The following table gives the calculated distance to the site's neighbours and density of states near the Fermi level of 12 point defects in crystals that contain silicon. The calculations were carried out with PBEsol in the unnamed code.

```
crystal   crystal structure                                                                defect  mean distance to neighbours (Å)  DOS within 0.4 eV of the Fermi level (states/eV per atom)
CaSi2                  R-3m  Ni-doped, −1.2% biaxial strain in the (0001) plane, cell of 48 atoms                             2.25                                                      0.285
CoSi2              fluorite                                            Ir-doped, cell of 24 atoms                             2.43                                                      0.356
NiSi                  P2_13                                            Ge-doped, cell of 32 atoms                             2.45                                                      0.366
CrSi2                I4/mmm                                            Re-doped, cell of 27 atoms                             2.54                                                      0.166
NiPdSiGe                 Pm                                            Al-doped, cell of 32 atoms                             2.57                                                      0.283
PtSi                   Pnma                                                              6.25% Cu                             2.62                                                      0.256
V3Si                  Pm-3n                                            As-doped, cell of 32 atoms                             2.62                                                      1.214
Mn5Si3             P6_3/mcm                                                              16.7% Sb                             2.64                                                      0.887
W3Si4Ge2               C2/m                                                                25% Ga                             2.67                                                      0.268
TiNiSi2                Pmmm                                            Zn-doped, cell of 32 atoms                             2.68                                                      0.469
WSiGe                  Amm2                                                                25% Sn                             2.76                                                      0.226
TiNbSi4                F222                                                              6.25% Zn                             2.83                                                      0.285
```

Within this set of crystals, the density of states near the Fermi level shows no evident dependence on the distance to the site's neighbours. The crystals PtSi with 6.25% Cu and Mn5Si3 with 16.7% Sb have nearly the same distance to the site's neighbours (2.62 Å and 2.64 Å), yet their densities of states near the Fermi level differ clearly (0.256 states/eV per atom and 0.887 states/eV per atom). Of all entries, the density of states near the Fermi level of As-doped V3Si is the highest, with 1.214 states/eV per atom. The density of states near the Fermi level of Re-doped CrSi2 is the lowest, with 0.166 states/eV per atom.